## Formation energy and maximum atomic spin moment of crystals that contain thallium

The following table collects the formation energy and maximum atomic spin moment for 9 crystals that contain thallium. Every entry comes from a calculation with PBE+U in VASP.

| crystal | formation energy (eV/atom) | max. spin moment of an atom (μB) |
|---|---|---|
| NaMnTlO3 (Fddd) | -1.577 | 4.6 |
| Tl2FeCoF7 (Imma) | -2.376 | 4.4 |
| TlFeW2O8 (P2/c) | -1.953 | 4.3 |
| NaMn6TlO12 (P2) | -1.843 | 3.9 |
| ZrTlFeF7 (Cmcm) | -3.278 | 3.8 |
| Cs2TlCoF6 (C2/m) | -2.569 | 3.2 |
| TlCo2F6 (P1) | -2.201 | 2.8 |
| InTlCo6O8 (I4/m) | -1.164 | 2.6 |
| TlNi2PbF9 (C2/c) | -2.326 | 1.8 |

The maximum atomic spin moment and the formation energy do not seem to follow each other here in any clear way. Among the crystals, 4 contain oxygen. Their formation energy averages -1.634 eV/atom, and that of the other crystals averages -2.550 eV/atom. If we sort by formation energy, InTlCo6O8 comes out on top with -1.164 eV/atom and ZrTlFeF7 ends up last with -3.278 eV/atom. Calculations like these do not show whether all of these crystals can be made, and some of them exist only on paper.